This table collects 11 crystals of four elements together with their volume per atom, formation energy and net spin moment per atom. The values come from calculations with PBE+U, run in VASP 6.6.1. The mean atomic mass only depends on which atoms are in the formula, so it is not part of the calculated results.

```
crystal,mean atomic mass (u),volume per atom (Å³),formation energy (eV/atom),net moment per atom (μB)
Gd4Ga2Pd4Si (C2/c),111.11,20.67,-0.82,2.7
Eu2Mn6Ga3Co8 (R-3m),69.17,14.46,0.06,0.8
Eu3Ta2MnO9 (P-3m1),67.78,13.66,-3.24,1.1
RbGdPdO3 (C2/m),66.19,16.54,-2.29,1.2
Ba2CrSbO6 (Fm-3m),54.44,13.57,-2.63,0.0
Cs2K4Co2O5 (P4_2/mnm),47.70,21.73,-1.44,0.0
EuScNi4B4 (P4mm),47.49,12.00,-0.26,0.7
RbKFeF4 (P4/mmm),36.63,17.53,-2.85,0.0
BaCa4V5O15 (P1),31.69,11.94,-2.87,0.1
Li3NbFe4O8 (C2/m),29.07,10.21,-2.07,0.0
K2AlFeF7 (Imma),26.73,14.51,-3.29,0.0
```

- There is a tendency here: a larger net spin moment per atom usually goes along with a higher mean atomic mass.
- BaCa4V5O15 and Ba2CrSbO6 go against this. With 0.1 μB, BaCa4V5O15 has the larger net spin moment per atom (for Ba2CrSbO6 it is 0.0 μB), but the mean atomic mass of BaCa4V5O15, 31.69 u, is lower than that of Ba2CrSbO6, 54.44 u.
- Likewise, RbGdPdO3 has a larger net spin moment per atom than Eu2Mn6Ga3Co8 (1.2 μB and 0.8 μB), and still its mean atomic mass (66.19 u) is lower than that of Eu2Mn6Ga3Co8 (69.17 u).
- Averaged over the 3 crystals that contain iron, the net spin moment per atom is 0.0 μB. Over all the others, it is 0.8 μB.

Keep in mind that calculations like these don't tell us whether all of these crystals can actually be made. Some of them exist only on paper.